### Band gap, layer spacing and mean nearest-neighbour distance across sheets that contain boron

The table below collects the band gap, layer spacing and mean nearest-neighbour distance for 10 sheets that contain boron, computed with rev-vdW-DF2 in VASP.

```
crystal                  form  band gap (eV)  layer spacing (Å)  mean nearest-neighbour distance (Å)
AlBCO                5 layers            0.0               5.64                                1.712
BN         parallel, N over B            4.4               3.28                                1.449
BP         parallel, B over B            0.3               4.08                                1.853
BAs                  5 layers            0.0               3.66                                1.956
B2O3                 4 layers            4.7               3.04                                1.374
BSb      parallel, Sb over Sb            0.0               4.48                                2.162
AlB5N6               2 layers            2.7               6.44                                1.489
InB2N3               3 layers            2.1               3.20                                1.568
B2TeC      parallel, B over B            0.0               6.06                                1.801
B3P2N                2 layers            0.4               3.45                                1.595
```

Nothing in the table has a mean nearest-neighbour distance above that of BSb, 2.162 Å, or below that of B2O3, 1.374 Å. On the whole, band gap and mean nearest-neighbour distance pull in opposite directions, in the sense that crystals whose band gap is larger mostly have a smaller mean nearest-neighbour distance. One exception is BP against AlBCO: BP has the larger band gap (0.3 eV against 0.0 eV), yet its mean nearest-neighbour distance is larger, 1.853 Å against 1.712 Å.